## Table of work function and surface energy for films that contain tungsten

Here we collect 12 films that contain tungsten and list their work function and surface energy. All values were calculated with PBE, using GPAW 26.7.0.

```
crystal,crystal structure,film,work function (eV),surface energy (J/m²)
TaW2(10-10),P-3m1,15.8 Å,4.183,3.40
WMo2(11-20),P-3m1,9.0 Å,4.676,2.96
WN(11-20),WC type,7.2 Å,4.519,1.78
VWSi4(110),C2/m,8.9 Å,4.931,2.20
Co2ReWP2(100),Pmn2_1,5.7 Å,4.849,2.31
GaW4S8(001),F-43m,4.9 Å,4.387,0.43
TaWMo(010),Cmmm,20.3 Å,4.580,2.99
Ta3WO8(010),Cmmm,3.5 Å,5.143,1.18
TiNiWMo(110),F-43m,8.7 Å,4.575,2.32
AlWCN(11-20),P3m1,9.4 Å,4.135,1.66
WP(100),Pnma,11.5 Å,4.920,2.23
WO3(11-20),P6/mmm,5.0 Å,5.838,1.82
```

The highest surface energy in the table belongs to TaW2(10-10), at 3.40 J/m², and the lowest to GaW4S8(001), at 0.43 J/m². For this set of crystals, surface energy and work function appear to be unrelated. It helps to group the crystals. Those that contain molybdenum, 3 in all, have a mean surface energy of 2.76 J/m², while the others come to 1.89 J/m².